We consider 9 crystals that contain iridium. Their Fermi velocity and density of states near the Fermi level, given in the table, are results of revTPSS calculations carried out in VASP. The crystal structures used here had previously been relaxed with PBEsol. The mean atomic mass requires no calculation of the kind described above, since it is fixed by the formula.

```json
[
  {"crystal": "Al2PtIr (P4/mmm)", "mean Fermi velocity (×10⁵ m/s)": 9.01, "DOS within 0.2 eV of the Fermi level (states/eV per atom)": 0.2, "mean atomic mass (u)": 110},
  {"crystal": "Al2Ir (P4/mmm)", "mean Fermi velocity (×10⁵ m/s)": 8.32, "DOS within 0.2 eV of the Fermi level (states/eV per atom)": 0.3, "mean atomic mass (u)": 82},
  {"crystal": "Al3Ir (R-3m)", "mean Fermi velocity (×10⁵ m/s)": 6.36, "DOS within 0.2 eV of the Fermi level (states/eV per atom)": 0.4, "mean atomic mass (u)": 68},
  {"crystal": "MnInNiIr (F-43m)", "mean Fermi velocity (×10⁵ m/s)": 4.13, "DOS within 0.2 eV of the Fermi level (states/eV per atom)": 0.6, "mean atomic mass (u)": 105},
  {"crystal": "Ag2PtIr (P4/mmm)", "mean Fermi velocity (×10⁵ m/s)": 3.99, "DOS within 0.2 eV of the Fermi level (states/eV per atom)": 1.0, "mean atomic mass (u)": 151},
  {"crystal": "AlCoIr2 (P3m1)", "mean Fermi velocity (×10⁵ m/s)": 2.74, "DOS within 0.2 eV of the Fermi level (states/eV per atom)": 1.1, "mean atomic mass (u)": 118},
  {"crystal": "Co3Ir (P-6m2)", "mean Fermi velocity (×10⁵ m/s)": 2.89, "DOS within 0.2 eV of the Fermi level (states/eV per atom)": 1.1, "mean atomic mass (u)": 92},
  {"crystal": "Co2RhIr (R-3m)", "mean Fermi velocity (×10⁵ m/s)": 3.58, "DOS within 0.2 eV of the Fermi level (states/eV per atom)": 1.4, "mean atomic mass (u)": 103},
  {"crystal": "PtIr3 (Imm2)", "mean Fermi velocity (×10⁵ m/s)": 3.51, "DOS within 0.2 eV of the Fermi level (states/eV per atom)": 1.4, "mean atomic mass (u)": 193}
]
```

Averaged over the 4 crystals that contain aluminium, the density of states near the Fermi level is 0.5 states/eV per atom. For the remaining crystals the mean is 1.1 states/eV per atom. In most cases, the crystals whose Fermi velocity is higher are those whose density of states near the Fermi level is lower. The tendency does not hold in every case. Compare Co2RhIr and AlCoIr2: the former has the higher Fermi velocity (3.58 ×10⁵ m/s against 2.74 ×10⁵ m/s), but its density of states near the Fermi level is higher (1.4 states/eV per atom against 1.1 states/eV per atom).